Here are 10 crystals of three elements, each with its density, product of resistivity and mean free path and Drude plasma energy as calculated by PBEsol. The calculations were run in the unnamed code.

```
crystal  structure  density (g/cm³)  resistivity × mean free path (×10⁻¹⁶ Ω m²)  Drude plasma energy (eV)
WMoC2         Pmm2           12.335                                      19.658                     3.773
TiTaRu2      P-6m2           11.910                                       8.277                     5.202
HfNbSi        Ima2            9.763                                      14.103                     3.794
HfV2N3       P-3m1            9.445                                       6.984                     5.367
Mo2SiGe    Heusler            8.511                                       4.285                     7.825
V3CdN        Pm-3m            7.449                                       8.308                     3.471
La3ZrO       Pm-3m            6.950                                      12.502                     4.150
Ti2AlMo    Heusler            5.843                                      12.097                     3.561
TiAlC2        R-3m            4.192                                       8.465                     5.687
BaMgAl3      I-4m2            3.297                                      21.702                     3.831
```

There is no evident pattern connecting the density with the product of resistivity and mean free path among these crystals. The 3 crystals that contain aluminium have a mean density of 4.444 g/cm³, while the rest average 9.480 g/cm³.